This table contains 8 crystals of space group C2/m and their formation energy, Young's modulus and transverse speed of sound, each calculated with SevenNet-0 in SevenNet.

| crystal | formation energy (eV/atom) | Young's modulus (GPa) | transverse speed of sound (km/s) |
|---|---|---|---|
| LaGdCu2O4 | -2.367 | 72.24 | 2.1 |
| SrZrC4 | -0.052 | 80.79 | 2.6 |
| Y3ScGa2N6 | -1.146 | 128.31 | 2.8 |
| Al2In2SiO8 | -2.254 | 162.08 | 3.5 |
| Co5Ir | 0.011 | 167.83 | 2.3 |
| MgSiO3 | -2.802 | 178.67 | 4.8 |
| Li3Al2GaO6 | -2.502 | 184.43 | 4.4 |
| Sc5InN6 | -1.605 | 259.97 | 4.5 |

The highest Young's modulus in the table belongs to Sc5InN6, at 259.97 GPa. The lowest Young's modulus belongs to LaGdCu2O4, at 72.24 GPa. Where the Young's modulus is higher, the transverse speed of sound is usually higher as well. Co5Ir and Y3ScGa2N6 run against this tendency: Co5Ir has the higher Young's modulus (167.83 GPa against 128.31 GPa), yet its transverse speed of sound is lower (2.3 km/s against 2.8 km/s).

It is not clear from such calculations that all of these crystals can be made, and some of them are purely hypothetical.